The table below lists the electron affinity, band gap and ionisation energy of 9 films with (100) faces. All values were calculated with r2SCAN+SOC in the unnamed code. The crystal structures were relaxed beforehand with r2SCAN, a different method from the one used for the values here.

\begin{tabular}{lrrrrr}
\hline
crystal & crystal structure & film & electron affinity (eV) & band gap (eV) & ionisation energy (eV) \\
\hline
LaHS(100) & P4/nmm & 16.3 Å & 3.010 & 0.86 & 3.87 \\
BaZn2P2(100) & I4/mmm & 4.0 Å & 2.031 & 1.55 & 3.58 \\
Ag2S(100) & P4\_32\_12 & 4.5 Å & 4.300 & 0.79 & 5.09 \\
ThSbTe(100) & P4/nmm & 8.8 Å & 3.872 & 0.52 & 4.39 \\
LaBC(100) & I4mm & 8.0 Å & 1.349 & 0.57 & 1.92 \\
Cu2GeS3(100) & Imm2 & 7.5 Å & 4.963 & 0.33 & 5.29 \\
Cu2SiTe3(100) & Imm2 & 4.2 Å & 3.863 & 0.88 & 4.74 \\
CuAsS(100) & Pnma & 5.6 Å & 4.131 & 0.49 & 4.62 \\
Cu2SnTe3(100) & Imm2 & 4.3 Å & 4.186 & 0.47 & 4.66 \\
\hline
\end{tabular}

The band gap and the electron affinity tend to run in opposite directions here. Where the band gap is larger, the electron affinity is mostly smaller. Cu2SiTe3(100) and LaBC(100) show an exception. The band gap is larger for Cu2SiTe3(100) (0.88 eV, against 0.57 eV for LaBC(100)), yet the electron affinity of Cu2SiTe3(100) is larger: 3.863 eV against 1.349 eV. For the 4 crystals that contain copper, the mean band gap comes to 0.54 eV. The remaining crystals give a mean of 0.86 eV. The largest band gap in the table belongs to BaZn2P2(100) (1.55 eV). The smallest band gap belongs to Cu2GeS3(100) (0.33 eV).